Below you'll find 17 crystals that contain tin with their effective electron mass and effective hole mass. These are calculated values. The method was r2SCAN, run in GPAW.

| crystal | electron mass (mₑ) | hole mass (mₑ) |
|---|---|---|
| SnTe (P6_3/mmc) | 1.15 | 0.086 |
| Sn2O3 (P2_1/c) | 0.88 | 1.440 |
| Hf2SnO6 (P-3m1) | 0.63 | 0.960 |
| CdSnTe2 (R3m) | 0.47 | 0.400 |
| Mg2GeSnO6 (Cc) | 0.39 | 4.430 |
| HfSi2SnO8 (Immm) | 0.37 | 1.559 |
| Si3SnO8 (Cmmm) | 0.37 | 1.381 |
| Si2SnN4 (Imma) | 0.37 | 0.643 |
| ZrGeSn2O8 (Cmm2) | 0.31 | 1.655 |
| HfGeSn2O8 (Cmm2) | 0.30 | 1.621 |
| SiGe2SnO8 (Imm2) | 0.28 | 1.351 |
| Si14GeSn (P-42m) | 0.27 | 0.221 |
| Si2SnPbO8 (Imm2) | 0.27 | 1.532 |
| BaSr2Sn3O9 (P-3m1) | 0.22 | 1.037 |
| Ba2SrSn3O9 (P-3m1) | 0.21 | 1.020 |
| Zn2GeSnN4 (Pc) | 0.14 | 0.385 |
| CsSnBr2Cl (P4/mmm) | 0.12 | 0.068 |

The largest effective electron mass belongs to SnTe, with 1.15 mₑ. The smallest belongs to CsSnBr2Cl, with 0.12 mₑ. There is no clear link between effective electron mass and effective hole mass among these crystals.